# Values of defect formation energy and density of states near the Fermi level obtained for boron interstitials

Calculations with PBEsol in VASP gave the defect formation energy and density of states near the Fermi level of 12 boron interstitials, which are collected in the table below.

```
crystal  crystal structure                            defect  defect formation energy (eV)  DOS within 0.4 eV of the Fermi level (states/eV per atom)
Ti4NbN5               C2/m  B interstitial, cell of 31 atoms                           4.3                                                        0.4
YB6                  Pm-3m  B interstitial, cell of 29 atoms                           3.9                                                        0.1
Zr3CN2               P-3m1  B interstitial, cell of 25 atoms                           3.3                                                        0.3
Ni2B                I4/mcm  B interstitial, cell of 25 atoms                           3.2                                                        0.5
Ti2NO                 R-3m  B interstitial, cell of 29 atoms                           3.2                                                        0.4
PdTe2            CdI2 type  B interstitial, cell of 28 atoms                           2.2                                                        0.5
OsO2                rutile  B interstitial, cell of 25 atoms                           1.1                                                        0.5
TiSi                  Cmmm  B interstitial, cell of 33 atoms                           0.6                                                        0.6
NiCu                  R-3m  B interstitial, cell of 33 atoms                           0.5                                                        0.8
Ti2AlCu             P4/mmm  B interstitial, cell of 33 atoms                           0.3                                                        1.0
Ti                     fcc  B interstitial, cell of 28 atoms                          −0.5                                                        1.5
RhO2              P4_2/mnm  B interstitial, cell of 25 atoms                          −2.3                                                        0.5
```

The defect formation energy ranged from −2.3 eV for the B interstitial in RhO2 to 4.3 eV for the B interstitial in Ti4NbN5. On the whole, where the defect formation energy was higher, the density of states near the Fermi level was lower.

This tendency did not hold for the B interstitial in NiCu and the B interstitial in RhO2. Although the B interstitial in NiCu had the higher defect formation energy (0.5 eV against −2.3 eV), its density of states near the Fermi level of 0.8 states/eV per atom was higher than the 0.5 states/eV per atom of the B interstitial in RhO2. Splitting the table gave a mean defect formation energy of 3.6 eV for the 3 crystals that contain nitrogen and of 1.0 eV for the others.

All defects were treated as neutral, and their energies referred to atoms exchanged with the pure elements.